### Substitution energy, distance to the site's neighbours and change in volume per atom of indium-doped crystals, calculated

We calculated substitution energy, distance to the site's neighbours and change in volume per atom for 10 indium-doped crystals. The runs used r2SCAN in VASP. Results are in the table.

```json
[
  {"crystal": "SiGeSn2O8", "crystal structure": "Cmmm", "defect": "In-doped, cell of 48 atoms", "substitution energy (eV)": 1.807, "mean distance to neighbours (Å)": 2.1264, "change in volume (%)": 2.290},
  {"crystal": "AlCo", "crystal structure": "CsCl type", "defect": "In-doped, cell of 32 atoms", "substitution energy (eV)": 2.308, "mean distance to neighbours (Å)": 2.5228, "change in volume (%)": 2.170},
  {"crystal": "Si3Ge", "crystal structure": "Pmc2_1", "defect": "In-doped, cell of 32 atoms", "substitution energy (eV)": 1.169, "mean distance to neighbours (Å)": 2.5424, "change in volume (%)": 1.428},
  {"crystal": "MgGaNi2", "crystal structure": "Heusler", "defect": "In-doped, cell of 32 atoms", "substitution energy (eV)": 0.487, "mean distance to neighbours (Å)": 2.5607, "change in volume (%)": 1.230},
  {"crystal": "Ga6As5P", "crystal structure": "P3m1", "defect": "In-doped, cell of 36 atoms", "substitution energy (eV)": 0.152, "mean distance to neighbours (Å)": 2.5712, "change in volume (%)": 1.210},
  {"crystal": "PtS", "crystal structure": "P4_2/mmc", "defect": "In-doped, cell of 32 atoms", "substitution energy (eV)": 0.240, "mean distance to neighbours (Å)": 2.5780, "change in volume (%)": 1.924},
  {"crystal": "AlTlS2", "crystal structure": "P6_3/mmc", "defect": "In-doped, cell of 32 atoms", "substitution energy (eV)": 1.385, "mean distance to neighbours (Å)": 2.5804, "change in volume (%)": 2.219},
  {"crystal": "Ge3Sn", "crystal structure": "P6_3mc", "defect": "In-doped, cell of 32 atoms", "substitution energy (eV)": 0.137, "mean distance to neighbours (Å)": 2.6402, "change in volume (%)": 1.136},
  {"crystal": "CsCdBr3", "crystal structure": "P6_3/mmc", "defect": "In-doped, cell of 30 atoms", "substitution energy (eV)": 0.985, "mean distance to neighbours (Å)": 2.8971, "change in volume (%)": 1.197},
  {"crystal": "Ag", "crystal structure": "fcc", "defect": "In-doped, cell of 27 atoms", "substitution energy (eV)": -0.153, "mean distance to neighbours (Å)": 2.9320, "change in volume (%)": 1.069}
]
```

Crystals with a larger change in volume per atom mostly have a higher substitution energy as well. In-doped PtS and In-doped CsCdBr3 go against this. In-doped PtS has the larger change in volume per atom (1.924 % against 1.197 %), yet its substitution energy is lower: 0.240 eV against 0.985 eV. The substitution energy ranges from −0.153 eV for In-doped Ag to 2.308 eV for In-doped AlCo. The defects are neutral. Their energies are for atoms exchanged with the pure elements.